The table below lists the mean nearest-neighbour distance and ionisation energy of 16 films that contain sulfur, all calculated with r2SCAN in VASP 6.6.1.

```
crystal            crystal structure    film  mean nearest-neighbour distance (Å)  ionisation energy (eV)
ZnS(10-10)                    P6_3mc  10.9 Å                               2.2460                    5.34
Pb2SeS(100)                   Pmn2_1   4.3 Å                               2.7748                    4.96
CuAsS(010)                      Pnma   5.6 Å                               2.1928                    5.01
MgS(001)                   rock salt   7.8 Å                               2.5473                    5.81
Cd5Se4S(100)                    Immm   3.9 Å                               2.5682                    5.78
SrS(001)                   rock salt  14.9 Å                               2.9958                    4.75
Sr2SeS(110)                   P4/mmm   9.3 Å                               3.0311                    4.72
CsLuS2(11-20)                   R-3m   7.9 Å                               2.8114                    4.41
KHgS(001)                       C2/m   7.1 Å                               2.8338                    3.22
Zn2BeSeS2(010)                  Imm2   5.6 Å                               2.1853                    5.89
Na4SeS(101)                   P4/mmm  15.3 Å                               2.8352                    4.16
Li2GePbS4(100)                 I-42m  16.2 Å                               2.3720                    6.48
MgCd2S3(010)                    Imm2  18.4 Å                               2.4664                    6.53
PbSnS2(010)                     Amm2   6.1 Å                               2.5431                    4.91
Pb4Te2SeS(010)                  C2/m  11.0 Å                               2.9462                    4.62
MgZn3Cd2S6(10-10)               P31m  17.6 Å                               2.3570                    6.37
```

On the whole, crystals with a larger mean nearest-neighbour distance have a lower ionisation energy. The tendency is not without exceptions. Sr2SeS(110) goes against this: its mean nearest-neighbour distance is larger than that of KHgS(001) (3.0311 Å against 2.8338 Å), yet its ionisation energy is higher (4.72 eV against 3.22 eV). The mean nearest-neighbour distance is largest for Sr2SeS(110) (3.0311 Å) and smallest for Zn2BeSeS2(010) (2.1853 Å).